The following values are calculated, not measured: transverse speed of sound, Poisson's ratio and bulk modulus for 16 crystals of four elements, obtained with PET-OMAD-S in UPET.

\begin{tabular}{lrrrr}
\hline
crystal & structure & transverse speed of sound (km/s) & Poisson's ratio & bulk modulus (GPa) \\
\hline
Nb3VC2N2 & R3m & 4.07 & 0.31 & 287.6 \\
Na4Mg3ZnAs4 & I-42m & 2.43 & 0.26 & 34.1 \\
Zn3CdTeSe3 & R3m & 2.05 & 0.32 & 55.7 \\
Na2LiCo3O6 & C2/m & 4.33 & 0.23 & 142.2 \\
Al2Ga2Sb3As & Pm & 2.46 & 0.26 & 52.3 \\
CsSnI2Cl & P4/mmm & 1.40 & 0.30 & 18.6 \\
Ti3VSi2Ge2 & Pm & 3.82 & 0.26 & 144.8 \\
Ti2Ta2VC5 & R-3m & 4.29 & 0.24 & 273.3 \\
ZnBeTeSe & I-4m2 & 2.49 & 0.27 & 60.2 \\
Ga5AsP2N2 & R3m & 3.10 & 0.28 & 96.3 \\
NaLaAl2As2 & Pm & 2.10 & 0.31 & 44.1 \\
Mg3ZnGe2O8 & R-3m & 4.38 & 0.27 & 171.0 \\
Mg4Ag4Sb3As & P-43m & 1.37 & 0.42 & 65.0 \\
Ga3In2AuBi6 & P3m1 & 1.14 & 0.38 & 39.1 \\
Sr4H4Br3Cl & I4mm & 2.24 & 0.26 & 37.1 \\
ZrHfNi4Si4 & Cmmm & 2.91 & 0.33 & 171.6 \\
\hline
\end{tabular}

The bulk modulus and the transverse speed of sound broadly rise together. Crystals with a higher bulk modulus mostly also have a higher transverse speed of sound. An exception is Mg4Ag4Sb3As: its bulk modulus (65.0 GPa) is higher than that of Na4Mg3ZnAs4 (34.1 GPa), yet its transverse speed of sound (1.37 km/s) is lower than that of Na4Mg3ZnAs4 (2.43 km/s). For Mg3ZnGe2O8 the bulk modulus is 171.0 GPa, and for ZrHfNi4Si4 it is 171.6 GPa, so the two are close. Their transverse speeds of sound, however, are 4.38 km/s and 2.91 km/s.